This table records the formation energy and mean nearest-neighbour distance calculated for 8 crystals of space group Pm that contain selenium. VASP was used with PBEsol throughout. The mean atomic mass was taken from the formula and was not calculated. Not all of the crystals here are known to be makeable. Calculations of this kind did not decide this, and some exist only on paper.

| crystal | mean atomic mass (u) | formation energy (eV/atom) | mean nearest-neighbour distance (Å) |
|---|---|---|---|
| Hg4TeSe2S | 140.0 | -0.16 | 2.6205 |
| Mg4TeSeS2 | 46.0 | -1.19 | 2.5017 |
| Cd4TeSe2S | 95.9 | -0.51 | 2.6042 |
| Zn4TeSe2S | 72.4 | -0.60 | 2.4053 |
| Cu3TeSe | 79.4 | -0.07 | 2.4942 |
| Zn2TeSe | 84.3 | -0.51 | 2.4900 |
| CaY2Te3Se | 97.1 | -1.58 | 2.9532 |
| PtSn3Te2Se3S3 | 95.0 | -0.31 | 2.5982 |

The mean nearest-neighbour distance tended to follow the mean atomic mass. Crystals whose mean atomic mass was higher generally showed a larger mean nearest-neighbour distance. The tendency did not hold for Zn2TeSe and Mg4TeSeS2. Zn2TeSe had a mean atomic mass of 84.3 u and a mean nearest-neighbour distance of 2.4900 Å, while Mg4TeSeS2 had 46.0 u and 2.5017 Å, so the higher mean atomic mass came with the smaller mean nearest-neighbour distance. For Zn4TeSe2S 2.4053 Å, Cd4TeSe2S 2.6042 Å, Hg4TeSe2S 2.6205 Å, where only one element moved down its group, the mean nearest-neighbour distance increased step by step. The largest mean nearest-neighbour distance in the table, 2.9532 Å, was found for CaY2Te3Se. The smallest, 2.4053 Å, was found for Zn4TeSe2S.